## Elastic constant C11 and volume per atom of crystals of three elements

Each row is one of 10 crystals of three elements, with its calculated elastic constant C11 and volume per atom. The method was PET-MAD-S 1.6, and the program was UPET.

```
crystal               C11 (GPa)  volume per atom (Å³)
K5AgTe3 (P-62m)           24.65                43.807
Mg4GaSb (R-3m)            89.47                24.008
Sc2CuAg (P4mm)           102.42                18.952
YInPd (half-Heusler)     120.10                24.517
BeHgS2 (P-4m2)           122.84                19.506
YZrHf2 (P-6m2)           135.56                24.644
InIrP (half-Heusler)     172.91                18.548
GaHgO2 (P6_3/mmc)        240.33                12.969
ZnGeN2 (R-3m)            444.27                 9.489
VWC (I-4m2)              492.56                11.717
```

Sort the rows by elastic constant C11, and the volume per atom mostly falls. YZrHf2 breaks the tendency. With 135.56 GPa, its elastic constant C11 is higher than the 102.42 GPa of Sc2CuAg. Its volume per atom of 24.644 Å³ is larger than the 18.952 Å³ of Sc2CuAg. The largest volume per atom belongs to K5AgTe3 (43.807 Å³), and the smallest volume per atom to ZnGeN2 (9.489 Å³).